### Crystals with the cubic perovskite structure that contain oxygen: calculated elastic constant C12 and mean nearest-neighbour distance

The table below lists the elastic constant C12 and mean nearest-neighbour distance of 11 crystals with the cubic perovskite structure that contain oxygen, calculated with SevenNet-0 in SevenNet.

\begin{tabular}{lrr}
\hline
crystal & C12 (GPa) & mean nearest-neighbour distance (Å) \\
\hline
SrTiO3 & 99 & 2.1354 \\
MnHgO3 & 109 & 2.0798 \\
TiGeO3 & 131 & 2.1000 \\
SrSnO3 & 76 & 2.2267 \\
BaZrO3 & 86 & 2.3036 \\
SrZrO3 & 80 & 2.2727 \\
BaRuO3 & 115 & 2.2020 \\
BaTiO3 & 103 & 2.1849 \\
CaTiO3 & 103 & 2.1055 \\
NdCuO3 & 128 & 2.0758 \\
LaCuO3 & 121 & 2.0966 \\
\hline
\end{tabular}

Crystals with a larger mean nearest-neighbour distance tend to have a lower elastic constant C12. The trend does not hold for BaRuO3 and CaTiO3. Although the mean nearest-neighbour distance of BaRuO3 is larger, at 2.2020 Å compared with 2.1055 Å, its elastic constant C12 is higher: 115 GPa against 103 GPa.